For 6 sheets that contain tellurium, the band gap, ionisation energy and electron affinity were calculated in VASP at the SCAN level and are listed below. Structures used here had been relaxed beforehand with rev-vdW-DF2.

| crystal | form | band gap (eV) | ionisation energy (eV) | electron affinity (eV) |
|---|---|---|---|---|
| SnSb2Te4 | 2 layers | 0.37 | 4.742 | 4.4 |
| WMoTe4 | 2 layers | 1.06 | 4.822 | 3.8 |
| MoTe2 | 4 layers | 0.91 | 4.902 | 4.0 |
| SnBiSbTe4 | single layer | 0.75 | 5.090 | 4.3 |
| GeBi2Te4 | single layer | 1.09 | 5.292 | 4.2 |
| Sb4Te3Se3 | single layer | 0.69 | 5.293 | 4.6 |

At the top of the band gap range sits GeBi2Te4 with 1.09 eV. At the bottom is SnSb2Te4 with 0.37 eV. Band gap and electron affinity tend to move in opposite directions here, with some exceptions. Compare GeBi2Te4 with WMoTe4. The band gap of GeBi2Te4 is larger (1.09 eV against 1.06 eV), yet its electron affinity (4.2 eV) is larger than that of WMoTe4 (3.8 eV).